I computed density and volume per atom for 7 crystals that contain tellurium with LDA, using GPAW. The results are in the table. A note on the mass column. No calculation is needed for it. It comes from the chemical formula alone. Volumes from LDA are mostly slightly too small. As a result, the densities are slightly too high.

\begin{tabular}{lrrr}
\hline
crystal & density (g/cm³) & volume per atom (Å³) & mean atomic mass (u) \\
\hline
HgPbTeSe (P3m1) & 7.422 & 34.4 & 154 \\
SnPbTeSe (R3m) & 7.699 & 28.7 & 133 \\
NbAg3Te3S (R3m) & 6.164 & 28.0 & 104 \\
Hg6Te2SeS3 (P3m1) & 8.082 & 28.0 & 136 \\
ScTe (NiAs type) & 6.033 & 23.7 & 86 \\
ReMoTe4 (P-6m2) & 9.240 & 23.7 & 132 \\
TeSO6 (R-3) & 5.775 & 9.2 & 32 \\
\hline
\end{tabular}

The mean atomic mass and the volume per atom tend to rise together in this table. A crystal with a higher mean atomic mass will most often have a larger volume per atom. A few may break the pattern. The trend does not hold for every pair. Compare Hg6Te2SeS3 with SnPbTeSe. The mean atomic mass of Hg6Te2SeS3 is 136 u, that of SnPbTeSe is 133 u. But the volume per atom of Hg6Te2SeS3 is smaller, at 28.0 Å³ against 28.7 Å³. Which crystal has the largest volume per atom? It is HgPbTeSe, at 34.4 Å³. The smallest belongs to TeSO6, at 9.2 Å³.